The table below lists the density and volume per atom of 10 crystals of space group Fd-3m, as calculated with PBEsol in the unnamed code. No calculation is needed for the mean atomic mass, since it follows from the formula alone.

\begin{tabular}{lrrr}
\hline
crystal & mean atomic mass (u) & density (g/cm³) & volume per atom (Å³) \\
\hline
KZn & 52 & 2.95 & 29.4 \\
TiS2 & 37 & 3.34 & 18.6 \\
RbZn & 75 & 3.70 & 33.9 \\
Si3N4 & 20 & 4.01 & 8.3 \\
SnS2 & 61 & 4.37 & 23.1 \\
MnO2 & 29 & 4.49 & 10.7 \\
CsGa & 101 & 5.12 & 32.8 \\
NaTl & 114 & 7.25 & 26.1 \\
ZnCu & 64 & 8.68 & 12.3 \\
Co & 59 & 8.92 & 11.0 \\
\hline
\end{tabular}

For most pairs of crystals in the table, the one whose volume per atom is larger also has the higher mean atomic mass. One exception is KZn compared with ZnCu. Although the volume per atom of KZn is larger, at 29.4 Å³ against 12.3 Å³, its mean atomic mass of 52 u is lower than the 64 u of ZnCu. Looking at the volume per atom column, RbZn stands at the top with 33.9 Å³, whereas Si3N4, at 8.3 Å³, has the smallest volume per atom of the table.